**Computed surface energy, ionisation energy and minimum direct gap of films that contain lithium**

The surface energy, ionisation energy and minimum direct gap of 11 films that contain lithium were calculated with PBEsol in ABINIT and are gathered in the table that follows.

```
crystal	crystal structure	film	surface energy (J/m²)	ionisation energy (eV)	minimum direct gap (eV)
Li3P(10-10)	P6_3/mmc	14.6 Å	1.5	3.87	0.4
LiAgF2(10-10)	R-3m	4.3 Å	0.7	4.88	1.1
Li3N(10-10)	P6/mmm	15.6 Å	0.6	2.79	1.1
LiAgSe(100)	P2_1	12.3 Å	0.4	4.96	1.4
LiAlS2(11-20)	P3m1	5.6 Å	0.4	6.34	2.9
LiNbO3(11-20)	R3c	10.3 Å	1.1	6.99	3.1
Li2Se(111)	antifluorite	6.9 Å	0.3	4.69	3.2
LiAlO2(11-20)	R-3m	7.0 Å	2.3	5.66	3.3
Li3ICl2(100)	I4/mmm	3.9 Å	0.1	5.44	3.5
LiBr(10-10)	wurtzite	14.3 Å	0.2	7.08	4.9
LiF(001)	rock salt	22.0 Å	0.4	7.69	7.1
```

No crystal here exceeds LiF(001) in minimum direct gap, and none falls below Li3P(10-10), whose value of 0.4 eV compares with 7.1 eV for LiF(001). Sorting the table by minimum direct gap shows the ionisation energy changing in the same direction in most cases, if not in all. Among the crystals that break the pattern are Li3ICl2(100) and LiNbO3(11-20), where a larger minimum direct gap for Li3ICl2(100) (3.5 eV against 3.1 eV) goes with a lower ionisation energy (5.44 eV against 6.99 eV).